Calculated values of volume per atom and density for crystals of space group P4mm that contain tin

The following table gives the volume per atom and density for 19 crystals of space group P4mm that contain tin. These values come from PET-OMat-S calculations carried out in UPET 0.3.1. Unlike the other columns, the mean atomic mass is derived from the formula rather than calculated.

```
crystal       volume per atom (Å³)  mean atomic mass (u)  density (g/cm³)
Ba2TiSnO6                     14.1                    54             6.32
YbWSnO6                       14.0                    64             7.53
MnCr3GaSn                     13.3                    67             8.32
TiSnPb2O6                     13.8                    68             8.12
Mn3Fe3Sn2                     14.1                    71             8.38
ZrSnPb2O6                     14.6                    72             8.20
Mn3Ni3Sn2                     13.8                    72             8.68
SnPbO3                        14.3                    75             8.68
ZnCoNiSn                      13.9                    75             9.04
Zn2SnSbP                      25.1                    80             5.33
Cs2Sn2Br3Cl3                  38.7                    85             3.64
Mn3Rh3Sn2                     15.5                    89             9.52
Cu3Ag3Sn2                     17.2                    94             9.05
Sr2SnBiP2                     30.2                    94             5.18
In4Ni3Sn                      18.9                    94             8.29
In4Cu3Sn                      20.3                    96             7.88
Mn3Ir3Sn2                     15.5                   122            13.12
Hf2Sn2PI                      22.6                   125             9.20
In4Au3Sn                      23.4                   146            10.36
```

Of the crystals in the table, Cs2Sn2Br3Cl3 has the largest volume per atom (38.7 Å³) and MnCr3GaSn the smallest volume per atom (13.3 Å³). The mean atomic mass mostly increases together with the volume per atom. The trend does not hold for Zn2SnSbP and Mn3Ir3Sn2. Although the volume per atom of Zn2SnSbP is larger (25.1 Å³ compared with 15.5 Å³), its mean atomic mass is lower, at 80 u against 122 u. A second exception is found for Cs2Sn2Br3Cl3 and In4Cu3Sn. Cs2Sn2Br3Cl3 has the larger volume per atom of the two (38.7 Å³ against 20.3 Å³), yet its mean atomic mass is lower than that of In4Cu3Sn (85 u against 96 u).